### Band gaps of crystals that contain boron

For 10 crystals that contain boron I computed the band gaps using MS2 as implemented in GPAW 26.7.0. The values are collected below. The crystal structures were relaxed beforehand with rev-vdW-DF2, not with the method used here. The column with mean atomic mass is taken from the formula, not from any calculation.

```
crystal   structure  band gap (eV)  mean atomic mass (u)
BN            P-6m2          4.742                 12.41
BN              R3m          4.486                 12.41
BN         P6_3/mmc          3.978                 12.41
BN        rock salt          1.341                 12.41
AlB3SbN3       Imm2          0.817                 27.90
InBAsN         P3m1          0.000                 53.64
BAs        P6_3/mmc          0.000                 42.87
B2TeC          P3m1          0.000                 40.31
BSb        P6_3/mmc          0.000                 66.28
AlBAsN         P3m1          0.000                 31.68
```

I get a mean band gap of 2.195 eV for the 7 crystals that contain nitrogen and 0.000 eV for the remaining ones. I see the band gap and the mean atomic mass moving in opposite directions in most cases: a crystal with a larger band gap usually has a lower mean atomic mass.